## Minimum direct gaps for crystals that contain cadmium

I calculated the minimum direct gaps for 11 crystals that contain cadmium with LDA, using FLEUR MaX-R8.1, and list the results below. The crystal structures were relaxed beforehand with PBE+D3(BJ). The mean atomic mass column comes from the formula alone, not from the calculations.

| crystal | structure | mean atomic mass (u) | minimum direct gap (eV) |
|---|---|---|---|
| CdF2 | P-3m1 | 50.14 | 2.37 |
| CdTe | wurtzite | 120.00 | 0.49 |
| CdCl2 | R-3m | 61.10 | 3.33 |
| ZnCdCl4 | P2/m | 53.27 | 3.36 |
| ZnCd3Se4 | I-42m | 89.81 | 0.51 |
| Cd3SeS2 | C2 | 80.05 | 0.54 |
| CdCl2 | P-3m1 | 61.10 | 3.21 |
| CdBr2 | P-3m1 | 90.74 | 2.50 |
| CdSn3O4 | P4mm | 66.57 | 1.18 |
| CdTe | P3m1 | 120.00 | 1.08 |
| Cd2I3Cl | R-3m | 106.83 | 1.69 |

The minimum direct gap ranges from 0.49 eV for CdTe (wurtzite) to 3.36 eV for ZnCdCl4. As a rule, a larger minimum direct gap goes with a lower mean atomic mass here, with some exceptions. CdBr2 goes against this. Its minimum direct gap is larger than that of CdSn3O4 (2.50 eV against 1.18 eV), yet its mean atomic mass is higher (90.74 u against 66.57 u). Cd2I3Cl and Cd3SeS2 likewise go against the tendency. Although Cd2I3Cl has the larger minimum direct gap of the two, at 1.69 eV versus 0.54 eV for Cd3SeS2, its mean atomic mass of 106.83 u is higher than that of Cd3SeS2, which is 80.05 u.